For this report I calculated the band gap and effective hole mass of 12 crystals that contain gallium with LDA, using VASP, and the results are collected in the table. Before these calculations, I had relaxed the crystal structures with PBE+D3(BJ). The mean atomic mass in the table is not a result of my calculations. It follows directly from the formula of each crystal. The band gaps in this report come from LDA, which usually gives smaller values than measurements do.

<table>
<tr><th>crystal</th><th>band gap (eV)</th><th>hole mass (mₑ)</th><th>mean atomic mass (u)</th></tr>
<tr><td>GaSe (P-6m2)</td><td>0.54</td><td>0.2</td><td>74</td></tr>
<tr><td>AlGaIn2TeSe3 (Cm)</td><td>0.46</td><td>0.2</td><td>86</td></tr>
<tr><td>GaSe (P6_3mc)</td><td>0.58</td><td>0.2</td><td>74</td></tr>
<tr><td>AlGa9In2Se12 (P31m)</td><td>0.62</td><td>0.2</td><td>76</td></tr>
<tr><td>Al2Ga9InSe12 (P31m)</td><td>0.77</td><td>0.2</td><td>73</td></tr>
<tr><td>Ga6TeSe3S2 (P321)</td><td>0.80</td><td>0.2</td><td>71</td></tr>
<tr><td>AlGaTe2 (P3m1)</td><td>0.31</td><td>0.2</td><td>88</td></tr>
<tr><td>GaInSeS (P-6m2)</td><td>0.40</td><td>0.3</td><td>74</td></tr>
<tr><td>Al3Ga5Se6S2 (P3m1)</td><td>0.88</td><td>0.3</td><td>60</td></tr>
<tr><td>Al3GaTeSe3 (Cm)</td><td>0.91</td><td>0.3</td><td>64</td></tr>
<tr><td>GaS (P6_3/mmc)</td><td>1.36</td><td>0.3</td><td>51</td></tr>
<tr><td>GaS (P6_3mc)</td><td>1.40</td><td>0.4</td><td>51</td></tr>
</table>

At the top of the range for band gap is GaS (P6_3mc) with 1.40 eV, and at the bottom is AlGaTe2 with 0.31 eV. In general I found that a larger band gap goes together with a lower mean atomic mass, but not in every case.

For AlGa9In2Se12 and GaSe (P-6m2), the relation is reversed. The band gap of AlGa9In2Se12 is larger (0.62 eV against 0.54 eV), but its mean atomic mass is higher (76 u against 74 u). The mean band gap is 0.97 eV among the 5 crystals that contain sulfur and 0.60 eV among those that do not.